## Volume per atom, density, band gap and effective electron mass of crystals that contain oxygen

For 8 crystals that contain oxygen, the table gives the volume per atom, density, band gap and effective electron mass that r2SCAN calculations in VASP yield.

| crystal | structure | volume per atom (Å³) | density (g/cm³) | band gap (eV) | electron mass (mₑ) |
|---|---|---|---|---|---|
| RbSrCO3F | P-6m2 | 16.662 | 3.6 | 4.8 | 0.6 |
| CuSi2SnO6 | C2/c | 12.776 | 4.3 | 0.5 | 3.6 |
| Cs2O | R-3m | 34.366 | 4.5 | 1.3 | 0.4 |
| BaCaTi2O6 | Fm-3m | 12.166 | 5.0 | 2.3 | 0.6 |
| SrAl2SnO6 | R32 | 10.405 | 5.7 | 1.2 | 0.3 |
| AlInO3 | Imma | 9.950 | 6.3 | 2.5 | 0.3 |
| Li2HfTeO6 | R3 | 10.508 | 6.6 | 4.0 | 0.8 |
| ZrHf2O6 | I4/mmm | 10.751 | 9.3 | 4.1 | 1.0 |

The smallest volume per atom belongs to AlInO3 (9.950 Å³), the largest volume per atom to Cs2O (34.366 Å³). Crystals with a larger volume per atom mostly have a lower density. The tendency does not hold for ZrHf2O6 and SrAl2SnO6. Although ZrHf2O6 has a larger volume per atom (10.751 Å³ against 10.405 Å³), its density is higher than that of SrAl2SnO6 (9.3 g/cm³ against 5.7 g/cm³). Density divides the mean atomic mass by the volume per atom. For ZrHf2O6 the mean mass is 60.47 u, compared with 35.63 u for SrAl2SnO6, and this difference more than makes up for its larger volume per atom, so ZrHf2O6 is denser.